Change in volume per atom and distance to the site's neighbours calculated for point defects in crystals that contain indium

Using VASP 6.6.1, the change in volume per atom and distance to the site's neighbours were calculated at the PBE level for 16 point defects in crystals that contain indium, and the values are summarised in the following table.

```json
[
  {"crystal": "InBP2", "crystal structure": "R3m", "defect": "C-doped, −1% biaxial strain in the (0001) plane, cell of 28 atoms", "change in volume (%)": -1.8, "mean distance to neighbours (Å)": 1.67},
  {"crystal": "Al2InN3", "crystal structure": "Cmc2_1", "defect": "Ge-doped, cell of 36 atoms", "change in volume (%)": -0.8, "mean distance to neighbours (Å)": 1.98},
  {"crystal": "VInB2O6", "crystal structure": "R-3", "defect": "Ti-doped, cell of 40 atoms", "change in volume (%)": 0.6, "mean distance to neighbours (Å)": 2.02},
  {"crystal": "AlIn3O6", "crystal structure": "R3", "defect": "Zn-doped, cell of 40 atoms", "change in volume (%)": 1.6, "mean distance to neighbours (Å)": 2.11},
  {"crystal": "Sc5In3N8", "crystal structure": "Cm", "defect": "Al-doped, cell of 32 atoms", "change in volume (%)": -2.2, "mean distance to neighbours (Å)": 2.18},
  {"crystal": "ScInN2", "crystal structure": "C2", "defect": "Zr-doped, cell of 36 atoms", "change in volume (%)": 0.6, "mean distance to neighbours (Å)": 2.26},
  {"crystal": "Sc2GaIn3N6", "crystal structure": "P4mm", "defect": "Y-doped, cell of 48 atoms", "change in volume (%)": 1.2, "mean distance to neighbours (Å)": 2.38},
  {"crystal": "In5As2P3", "crystal structure": "I-4m2", "defect": "20% Si", "change in volume (%)": -5.4, "mean distance to neighbours (Å)": 2.42},
  {"crystal": "Ga4InAs4P", "crystal structure": "Cm", "defect": "8.33% Zn", "change in volume (%)": -0.4, "mean distance to neighbours (Å)": 2.45},
  {"crystal": "Al4In4SbAs7", "crystal structure": "Pm", "defect": "Se-doped, cell of 32 atoms", "change in volume (%)": 1.1, "mean distance to neighbours (Å)": 2.72},
  {"crystal": "In3Pt2Sn", "crystal structure": "R3m", "defect": "16.7% Ag", "change in volume (%)": -1.7, "mean distance to neighbours (Å)": 2.80},
  {"crystal": "AlGaIn4Sb6", "crystal structure": "Pm", "defect": "Mg-doped, cell of 24 atoms", "change in volume (%)": -0.8, "mean distance to neighbours (Å)": 2.80},
  {"crystal": "MgIn3Pt2", "crystal structure": "R3m", "defect": "Au-doped, cell of 24 atoms", "change in volume (%)": 0.9, "mean distance to neighbours (Å)": 2.84},
  {"crystal": "Zn5In", "crystal structure": "R32", "defect": "Al-doped, cell of 24 atoms", "change in volume (%)": 0.5, "mean distance to neighbours (Å)": 2.85},
  {"crystal": "LiIn2", "crystal structure": "CdI2 type", "defect": "25% Ga", "change in volume (%)": 1.6, "mean distance to neighbours (Å)": 3.19},
  {"crystal": "InTl", "crystal structure": "R-3m", "defect": "Ag-doped, cell of 32 atoms", "change in volume (%)": -1.8, "mean distance to neighbours (Å)": 3.36}
]
```

A similar distance to the site's neighbours does not imply a similar change in volume per atom: In5As2P3 with 20% Si and Ga4InAs4P with 8.33% Zn, at 2.42 Å and 2.45 Å, have changes in volume per atom of -5.4 % and -0.4 % respectively. Within this set, the change in volume per atom does not vary with the distance to the site's neighbours in any systematic way.